# Maximum gap near the Fermi level and maximum shift of a host atom of silver vacancies

For 8 silver vacancies I computed the maximum gap near the Fermi level and maximum shift of a host atom with PBE. The calculations were carried out in the unnamed plane-wave code, and the table summarizes the results.

```
crystal,crystal structure,defect,max. gap near the Fermi level (eV),max. shift of a host atom (Å)
SrCdAg4O4,C2,"Ag vacancy (site 2 of 2), cell of 29 atoms",0.6,0.923
Ag3IBr2,P-3m1,"Ag vacancy (next to 6 Br), cell of 23 atoms",0.8,0.086
AgHF2,R-3m,"Ag vacancy, cell of 51 atoms",2.0,0.384
Ag2O,Pn-3m,"Ag vacancy, cell of 23 atoms",0.2,0.131
LaHf2AgO6,Pmn2_1,"Ag vacancy, cell of 39 atoms",3.0,0.127
LiAgCl2,Pmn2_1,"Ag vacancy, +0.5% biaxial strain in the (001) plane, cell of 31 atoms",2.7,0.228
LaAgO2,P6_3/mmc,"Ag vacancy, cell of 31 atoms",3.0,0.195
AgI,I-4m2,"Ag vacancy, +3% biaxial strain in the (001) plane, cell of 31 atoms",1.5,0.082
```

The calculated maximum shift of a host atom is smallest for the Ag vacancy in AgI, with 0.082 Å, and largest for the Ag vacancy in SrCdAg4O4, with 0.923 Å. I see no systematic connection between the maximum gap near the Fermi level and the maximum shift of a host atom in these data.